In the table, 10 point defects in crystals that contain cobalt are listed together with their density of states near the Fermi level and maximum atomic spin moment, obtained from r2SCAN+rVV10 calculations performed in VASP. Prior to these calculations, the structures had been relaxed using PBE.

```json
[
  {"crystal": "Fe2Co3", "crystal structure": "I4/mmm", "defect": "25% Zn", "DOS within 0.4 eV of the Fermi level (states/eV per atom)": 0.574, "max. spin moment of an atom (μB)": 2.96},
  {"crystal": "Fe3Co", "crystal structure": "P4/mmm", "defect": "25% Pd", "DOS within 0.4 eV of the Fermi level (states/eV per atom)": 0.468, "max. spin moment of an atom (μB)": 2.92},
  {"crystal": "Co9S8", "crystal structure": "Fm-3m", "defect": "Co-on-S antisite (4-fold site), cell of 34 atoms", "DOS within 0.4 eV of the Fermi level (states/eV per atom)": 0.442, "max. spin moment of an atom (μB)": 2.16},
  {"crystal": "Al3Co2Ni", "crystal structure": "P-3m1", "defect": "Co-on-Al antisite (next to 6 Co and 2 Ni), cell of 36 atoms", "DOS within 0.4 eV of the Fermi level (states/eV per atom)": 0.348, "max. spin moment of an atom (μB)": 2.13},
  {"crystal": "GaCo", "crystal structure": "CsCl type", "defect": "Ru-doped, cell of 32 atoms", "DOS within 0.4 eV of the Fermi level (states/eV per atom)": 0.481, "max. spin moment of an atom (μB)": 1.67},
  {"crystal": "TiCo6Mo", "crystal structure": "P-6m2", "defect": "Ti-on-Co antisite (site 2 of 2), cell of 24 atoms", "DOS within 0.4 eV of the Fermi level (states/eV per atom)": 0.835, "max. spin moment of an atom (μB)": 0.99},
  {"crystal": "TaCo6W", "crystal structure": "P-6m2", "defect": "16.7% Ni", "DOS within 0.4 eV of the Fermi level (states/eV per atom)": 0.612, "max. spin moment of an atom (μB)": 0.90},
  {"crystal": "TaCo6Mo", "crystal structure": "P4/mmm", "defect": "Co vacancy (next to 8 Co and 4 Mo), cell of 31 atoms", "DOS within 0.4 eV of the Fermi level (states/eV per atom)": 0.629, "max. spin moment of an atom (μB)": 0.87},
  {"crystal": "CaCo2As2", "crystal structure": "I4/mmm", "defect": "25% Ge", "DOS within 0.4 eV of the Fermi level (states/eV per atom)": 0.553, "max. spin moment of an atom (μB)": 0.74},
  {"crystal": "Al6Co5Ru", "crystal structure": "P4/mmm", "defect": "Al-on-Co antisite (site 2 of 3), cell of 24 atoms", "DOS within 0.4 eV of the Fermi level (states/eV per atom)": 0.333, "max. spin moment of an atom (μB)": 0.73}
]
```

Within this set, the maximum atomic spin moment cannot be inferred from the density of states near the Fermi level in any clear way.